Calculated volume per atom and density for crystals of space group P3m1 that contain nitrogen

The values below were calculated, not measured. They cover volume per atom and density for 8 crystals of space group P3m1 that contain nitrogen and were obtained with SevenNet-0 in SevenNet. Mean atomic masses were taken from the formulas and were not a result of the calculations.

```
crystal     volume per atom (Å³)  mean atomic mass (u)  density (g/cm³)
Sc2Al5BN8                   11.0                    22              3.3
Al3Ga2InN6                  11.8                    35              4.9
ZrTiVN3                     10.2                    39              6.3
GaIn5N6                     15.4                    61              6.6
YZr3HfAlN2                  18.2                    75              6.8
MgHfN2                      12.5                    58              7.7
TaNbCN                      11.2                    75             11.1
TaWMoN3                     10.6                    84             13.2
```

At the top of the range in volume per atom stood YZr3HfAlN2 with 18.2 Å³, and at the bottom ZrTiVN3 with 10.2 Å³. Across these crystals, the volume per atom showed no clear dependence on the mean atomic mass.